Calculated mean nearest-neighbour distance and band gap of films with (110) faces that contain selenium

The mean nearest-neighbour distance and band gap of 18 films with (110) faces that contain selenium are collected here. Each value is the result of a calculation with PBEsol in GPAW.

```
crystal           crystal structure                    film  mean nearest-neighbour distance (Å)  band gap (eV)
CaSe(110)                 rock salt                  12.5 Å                                2.867            1.7
SnSe(110)                 rock salt                   6.3 Å                                2.887            0.0
Cs2PdPt2Se4(110)               Fmmm                   8.6 Å                                2.676            0.0
Cd2SeS(110)                       –   8 Å, S at the surface                                2.572            0.4
Pb3SeS2(110)                 I4/mmm                   6.0 Å                                2.695            1.3
TiSnSe4(110)                   Imma                   7.8 Å                                2.513            0.2
Cd2TeSe(110)                      –  8 Å, Te at the surface                                2.775            0.0
Sn2SeS3(110)                   Imm2                  15.7 Å                                2.562            0.5
SrSe(110)                 rock salt                   8.8 Å                                2.990            2.0
ScCuSe2(110)                  I-42d                   6.0 Å                                2.377            1.2
MgSe(110)               zinc blende                  10.5 Å                                2.529            2.7
CsKSe(110)             half-Heusler                  11.3 Å                                3.325            1.7
InAgSe2(110)                  I-42d                   6.4 Å                                2.551            1.2
Zn5Se3O2(110)                     –  10 Å, O at the surface                                2.175            0.4
TeSe(110)                    P4/mmm                  14.3 Å                                2.819            0.0
Rb2Se3(110)                  Cmc2_1                   6.2 Å                                2.767            1.3
GeSe2(110)                    I-42d                  12.2 Å                                2.326            1.4
ZnSe2(110)                     Pa-3                   8.8 Å                                2.429            0.9
```

The mean nearest-neighbour distance and the band gap show no clear relation in this table. Compare Cs2PdPt2Se4(110) and Pb3SeS2(110). Their mean nearest-neighbour distances nearly match at 2.676 Å and 2.695 Å, while their band gaps are 0.0 eV and 1.3 eV.